**Crystals that contain indium: computed maximum zone-centre phonon frequency without LO shift, minimum optical phonon frequency and mean nearest-neighbour distance**

The table below covers 14 crystals that contain indium. Its columns give the maximum zone-centre phonon frequency without LO shift, minimum optical phonon frequency and mean nearest-neighbour distance. None of these values was measured. They come from PET-OMat-S calculations in UPET. Mean atomic mass comes straight from the chemical formula, not from the calculations.

```
crystal        structure  max. phonon at Γ, no LO shift (cm⁻¹)  min. optical phonon at Γ (cm⁻¹)  mean atomic mass (u)  mean nearest-neighbour distance (Å)
InCuPI        I2_12_12_1                                347.72                               49                    84                                2.460
In4As3P             Amm2                                279.62                               43                    89                                2.634
Al4InAs2P3           R3m                                449.73                               47                    47                                2.417
InGeBiSe4          I-4m2                                143.04                             -112                   102                                2.827
Sc3InN             Pm-3m                                465.61                              147                    53                                2.422
AlIn2PN2              Pm                                602.15                               49                    53                                2.131
Sc3InC             Pm-3m                                428.53                              133                    52                                2.467
Al2Ga3In3Sb8        P3m1                                300.80                               20                    99                                2.738
BaInNi2Ge           I4mm                                246.97                              -43                    88                                2.618
In2Ag3Sn2           C2/m                                142.17                               20                   113                                2.969
In5BN6              P31m                                758.48                               94                    56                                1.926
Y3InC              Pm-3m                                316.91                               96                    79                                2.664
Y4InN5              R-3m                                550.73                               75                    54                                2.427
InCo3O6               R3                                642.54                              157                    39                                1.928
```

Crystals with a higher maximum zone-centre phonon frequency without LO shift tend to have a smaller mean nearest-neighbour distance. The tendency does not always hold. For Al2Ga3In3Sb8 the maximum zone-centre phonon frequency without LO shift is 300.80 cm⁻¹, for BaInNi2Ge it is 246.97 cm⁻¹. The mean nearest-neighbour distance of Al2Ga3In3Sb8 is 2.738 Å, which is larger than the 2.618 Å of BaInNi2Ge. The highest maximum zone-centre phonon frequency without LO shift belongs to In5BN6 (758.48 cm⁻¹). The lowest maximum zone-centre phonon frequency without LO shift belongs to In2Ag3Sn2 (142.17 cm⁻¹). The mean maximum zone-centre phonon frequency without LO shift is 594.24 cm⁻¹ for the 4 crystals that contain nitrogen. It is 329.80 cm⁻¹ for all the others. In the phonon table, watch for negative numbers. Each one stands for an imaginary frequency. If any appear, the structure is not stable in this form.